**Mean nearest-neighbour distance, ionisation energy and band gap of films that contain tellurium**

This table gives calculated values of mean nearest-neighbour distance, ionisation energy and band gap for 10 films that contain tellurium. The calculations were done with PBEsol in Quantum ESPRESSO.

```
crystal            crystal structure                     film  mean nearest-neighbour distance (Å)  ionisation energy (eV)  band gap (eV)
RuTe2(001)                      Pa-3                    6.4 Å                               2.5715                   4.810            0.3
ZnTe(11-20)                 wurtzite                   12.8 Å                               2.5950                   5.212            1.8
Cd5Te2SeS2(11-20)                R3m                    6.5 Å                               2.5925                   5.515            1.5
CdHgTeS(11-20)                     –    9 Å, S at the surface                               2.5928                   5.436            0.5
Ge5Te2Se2S(11-20)                R3m                    6.0 Å                               2.5159                   4.844            0.5
ZnCdTe2(11-20)                     –   9 Å, Te at the surface                               2.6466                   5.259            1.6
Pb4TeSe2S(100)                  C2/m                   14.2 Å                               2.8462                   5.308            1.0
BaCdTe2(110)                       –  10 Å, Cd at the surface                               3.0576                   5.707            0.4
Pb6Te5Se(10-10)                P-3m1                    7.8 Å                               2.9861                   4.673            0.5
BaTe(110)                  rock salt                    4.9 Å                               3.2809                   4.441            2.3
```

There is no clear link between the ionisation energy and the band gap among these crystals. The ionisation energy ranges from 4.441 eV for BaTe(110) up to 5.707 eV for BaCdTe2(110). The mean ionisation energy is 5.479 eV for the 4 crystals that contain cadmium, and 4.881 eV for those that do not.